**Films with (111) faces, calculated mean nearest-neighbour distance and density of states near the Fermi level**

This table holds calculated mean nearest-neighbour distance and density of states near the Fermi level for 8 films with (111) faces. The calculations used PBE and were run in VASP 6.6.1.

| crystal | crystal structure | film | mean nearest-neighbour distance (Å) | DOS within 0.2 eV of the Fermi level (states/eV per atom) |
|---|---|---|---|---|
| LiZn(111) | Fd-3m | 3.6 Å | 2.5712 | 0.51 |
| Mo(111) | bcc | 6.4 Å | 2.6214 | 1.10 |
| Fe(111) | – | 8 Å, Fe at the surface | 2.3811 | 1.10 |
| NbZn3(111) | – | 9 Å, Zn at the surface | 2.6269 | 0.70 |
| Au2Ru3(111) | – | 11 Å, Au at the surface | 2.6428 | 0.80 |
| Ru(111) | fcc | 8.8 Å | 2.6124 | 1.71 |
| Ga2Au(111) | – | 7 Å, Ga at the surface | 2.6707 | 0.41 |
| PdPt3(111) | Cu3Au type | 9.1 Å | 2.7803 | 2.01 |

PdPt3(111) has the largest mean nearest-neighbour distance in the table, at 2.7803 Å. Fe(111) has the smallest, at 2.3811 Å. No clear link between the density of states near the Fermi level and the mean nearest-neighbour distance is seen here.